Exercise on crystals that contain yttrium: mean nearest-neighbour distance, shear modulus and transverse speed of sound

Using MACE at the MACE-MPA-0 level, we computed the mean nearest-neighbour distance, shear modulus and transverse speed of sound of 18 crystals that contain yttrium. The table collects these results.

| crystal | mean nearest-neighbour distance (Å) | shear modulus (GPa) | transverse speed of sound (km/s) |
|---|---|---|---|
| Y2Te2O (P-6m2) | 2.7365 | 6.2 | 1.077 |
| CsRbCa2Y2Te6 (Amm2) | 3.1414 | 7.9 | 1.371 |
| YCdBrO2 (P2_1/m) | 2.3270 | 16.1 | 1.840 |
| YPdSn (half-Heusler) | 2.8996 | 18.0 | 1.609 |
| YBiTeO2 (I4mm) | 2.5201 | 30.9 | 2.027 |
| Y2ScAg3O6 (C2/m) | 2.1378 | 31.2 | 2.384 |
| YIn3 (Cu3Au type) | 3.2876 | 31.9 | 2.110 |
| YGaN2 (Cm) | 2.0579 | 35.6 | 2.604 |
| YVNi2Sn2 (R3m) | 2.5259 | 36.1 | 2.267 |
| Y5ScAs3Te3 (Cm) | 2.8827 | 40.7 | 2.660 |
| Y2Si3O9 (P6_3/mcm) | 1.7347 | 41.5 | 3.433 |
| YAl2GaN4 (Pm) | 1.9438 | 55.7 | 3.560 |
| LaY3Ta2Nb2O16 (C2) | 1.9847 | 57.9 | 3.011 |
| Y3Sc2In3O12 (R3) | 2.1454 | 62.2 | 3.369 |
| LaYRu4P4 (C2/m) | 2.5123 | 71.3 | 3.059 |
| LaYAl2O6 (R-3) | 2.0056 | 114.8 | 4.445 |
| Y3Sc2InN6 (C2/m) | 2.3123 | 116.2 | 4.503 |
| YAlO3 (cubic perovskite) | 2.0095 | 128.1 | 4.905 |

No crystal in the table exceeds YIn3 in mean nearest-neighbour distance (3.2876 Å), and none falls below Y2Si3O9 (1.7347 Å). Crystals with a larger mean nearest-neighbour distance mostly have a lower transverse speed of sound, although this is a tendency rather than a strict rule.

Compare Y3Sc2InN6 with LaY3Ta2Nb2O16. Although Y3Sc2InN6 has the larger mean nearest-neighbour distance of the two (2.3123 Å against 1.9847 Å), its transverse speed of sound of 4.503 km/s is higher than the 3.011 km/s of LaY3Ta2Nb2O16. With a mean nearest-neighbour distance of 2.3270 Å and 2.3123 Å, YCdBrO2 and Y3Sc2InN6 are almost alike in this respect. Their transverse speed of sound is not: 1.840 km/s against 4.503 km/s. These results do not establish that each crystal can be made. Some of the structures here exist only on paper.